For 7 crystals of space group P-42m, the table lists lattice parameter a and density. These are calculated values, obtained with r2SCAN+rVV10 in VASP. The mean atomic mass isn't a calculated result, of course: it follows directly from the formula.

```
crystal,a (Å),mean atomic mass (u),density (g/cm³)
Si5Ge2C,5.2089,37,3.5
CrNi2Se4,5.2973,69,5.4
CrCu2Se4,5.3758,71,5.3
In4AsPN2,5.4959,74,6.0
Zn2CrSe4,5.7705,71,4.6
AlGaIn2As4,5.8606,78,5.1
AlGaIn2Sb4,6.3224,102,5.3
```

The lattice parameter a is largest for AlGaIn2Sb4, at 6.3224 Å, and smallest for Si5Ge2C, at 5.2089 Å. Broadly, the larger the lattice parameter a, the higher the mean atomic mass, though the rule is not strict.

There are exceptions, such as Zn2CrSe4 compared with In4AsPN2. The lattice parameter a is larger for Zn2CrSe4, at 5.7705 Å rather than 5.4959 Å, and yet the mean atomic mass is lower, at 71 u rather than 74 u. Averaged over the 3 crystals that contain indium, the lattice parameter a is 5.8930 Å. For the others it is 5.4131 Å.